The table below lists the Young's modulus, minimum optical phonon frequency and Poisson's ratio of 10 crystals of space group Cmm2, calculated with PBEsol in VASP.

```
crystal,Young's modulus (GPa),min. optical phonon at Γ (cm⁻¹),Poisson's ratio
TaAg3Te2Se2,30.7,38.2,0.29
Zn2Cd3Hg3Se8,46.3,21.3,0.36
BeCd3Se2S2,59.9,47.9,0.34
NbCu3Te2S2,65.4,68.0,0.24
Si5GeSn2,111.7,61.3,0.24
SiGePb2O8,203.1,73.3,0.31
TiTaW2,203.5,77.0,0.35
Hf2GeSnO8,271.2,88.5,0.29
SiGeSn2O8,297.0,131.7,0.27
TaNbW2O8,315.4,112.3,0.31
```

The minimum optical phonon frequency ranges from 21.3 cm⁻¹ for Zn2Cd3Hg3Se8 to 131.7 cm⁻¹ for SiGeSn2O8. There is a broad tendency for the minimum optical phonon frequency to follow the Young's modulus, so that a higher Young's modulus mostly comes with a higher minimum optical phonon frequency. Among the crystals that break the pattern are Zn2Cd3Hg3Se8 and TaAg3Te2Se2, where a higher Young's modulus for Zn2Cd3Hg3Se8 (46.3 GPa against 30.7 GPa) goes with a lower minimum optical phonon frequency (21.3 cm⁻¹ against 38.2 cm⁻¹).